This table gives the minimum direct gaps of 10 crystals that contain germanium as calculated with PBE in Quantum ESPRESSO. Lattice and atomic positions were taken from an earlier relaxation carried out with r2SCAN. The mean atomic mass is given for reference and is obtained from the formula alone.

| crystal | structure | mean atomic mass (u) | minimum direct gap (eV) |
|---|---|---|---|
| Sc2GeTe3Se | Imm2 | 89.2 | 0.3 |
| GeSnSeS | R3m | 75.6 | 0.4 |
| Ge2Sb2S5 | Cm | 61.0 | 0.5 |
| HfTiGe2O6 | Fm-3m | 46.8 | 1.8 |
| CdGe2SnO7 | C2 | 44.4 | 2.1 |
| HfTi2GeO8 | P2 | 39.6 | 2.8 |
| Ti3GeO8 | Pm | 28.7 | 3.2 |
| SiGeO4 | P-6m2 | 27.5 | 4.3 |
| HfGeO4 | P-6m2 | 52.5 | 4.4 |
| Si3GeO8 | P-4 | 23.7 | 5.3 |

The minimum direct gap spans from 0.3 eV for Sc2GeTe3Se to 5.3 eV for Si3GeO8. Crystals with a higher mean atomic mass tend to have a smaller minimum direct gap. The mean atomic mass of HfGeO4 is higher than that of HfTi2GeO8, 52.5 u compared with 39.6 u, and still its minimum direct gap is larger: 4.4 eV for HfGeO4, 2.8 eV for HfTi2GeO8.